### Calculated density and Young's modulus: crystals that contain aluminium

The table below lists the density and Young's modulus of 11 crystals that contain aluminium, calculated with LDA in SIESTA 5.4.2. The mean atomic mass follows from the formula of each crystal, so it is not a calculated result.

| crystal | structure | density (g/cm³) | mean atomic mass (u) | Young's modulus (GPa) |
|---|---|---|---|---|
| AlIr | CsCl type | 13.9 | 109.60 | 276 |
| AlRu2W | Heusler | 12.4 | 103.24 | 169 |
| AlGaBiP | Pmm2 | 5.5 | 84.16 | 80 |
| AlSb | zinc blende | 4.3 | 74.37 | 78 |
| AlPd | CsCl type | 8.0 | 66.70 | 158 |
| AlGaSbP | Pmm2 | 4.3 | 62.36 | 98 |
| Al2CuRh | Heusler | 7.1 | 55.10 | 163 |
| Al2CuAgS4 | I-4 | 3.9 | 44.20 | 74 |
| AlNi | CsCl type | 6.2 | 42.84 | 225 |
| Al2Co | antifluorite | 4.4 | 37.63 | 146 |
| LiAlS2 | P3m1 | 2.1 | 24.51 | 50 |

On the whole, the Young's modulus rises with the density: where the density is higher, the Young's modulus is mostly higher too. Not every pair fits. Take AlPd (density 8.0 g/cm³, Young's modulus 158 GPa) and AlNi (density 6.2 g/cm³, Young's modulus 225 GPa): AlPd has the higher density, yet its Young's modulus is lower. The Young's modulus ranges from 50 GPa for LiAlS2 to 276 GPa for AlIr.

LDA usually gives volumes slightly smaller than measured, and so densities slightly too high.